# Results for crystals that contain arsenic: density, formation energy and mean nearest-neighbour distance

Below: density, formation energy and mean nearest-neighbour distance for 16 crystals that contain arsenic, as calculated with PBEsol in VASP. Mean atomic masses were taken from the formulas, not from the calculations.

| crystal | structure | mean atomic mass (u) | density (g/cm³) | formation energy (eV/atom) | mean nearest-neighbour distance (Å) |
|---|---|---|---|---|---|
| K4HgAsP | R3m | 66.1 | 3.04 | -0.40 | 2.928 |
| KYCdAs2 | Cmc2_1 | 78.1 | 4.97 | -0.71 | 2.849 |
| SrEuAg2As2 | P-3m1 | 100.9 | 7.20 | -0.81 | 2.813 |
| TaAsSe4 | Cmmm | 95.3 | 6.57 | -0.24 | 2.559 |
| In7As2P5 | Imm2 | 79.2 | 5.02 | -0.20 | 2.557 |
| CoPdBiAs | Pmm2 | 112.3 | 10.56 | -0.12 | 2.507 |
| CaRu2AsP | I4mm | 69.6 | 6.93 | -0.82 | 2.498 |
| Al2GaSbAs2 | P3m1 | 65.9 | 4.39 | -0.26 | 2.492 |
| AlGa6SbAs6 | Cm | 72.6 | 5.12 | -0.28 | 2.465 |
| SbAs4P3 | R3m | 64.3 | 5.13 | 0.09 | 2.465 |
| Nb6WAs5C2 | P3m1 | 81.4 | 8.93 | -0.43 | 2.457 |
| AlGa5As2P4 | Cm | 54.1 | 4.29 | -0.39 | 2.371 |
| Ga8AsP7 | R3 | 53.1 | 4.73 | -0.25 | 2.337 |
| ZnSiAsP | P-4 | 49.8 | 4.14 | -0.23 | 2.323 |
| LuAsS4 | I4_1/amd | 63.0 | 4.50 | -0.78 | 2.289 |
| Al4B2As5N | P3m1 | 43.2 | 3.91 | 0.15 | 2.171 |

The mean nearest-neighbour distance ranged from 2.171 Å for Al4B2As5N up to 2.928 Å for K4HgAsP. The table showed a tendency for the mean atomic mass to be higher in crystals whose mean nearest-neighbour distance was larger. Against this tendency, the mean atomic mass of K4HgAsP (66.1 u) was lower than that of CoPdBiAs (112.3 u), even though K4HgAsP had the larger mean nearest-neighbour distance (2.928 Å against 2.507 Å). The mean nearest-neighbour distance of CoPdBiAs (2.507 Å) was close to that of Al2GaSbAs2 (2.492 Å). Their mean atomic mass still differed clearly, at 112.3 u against 65.9 u.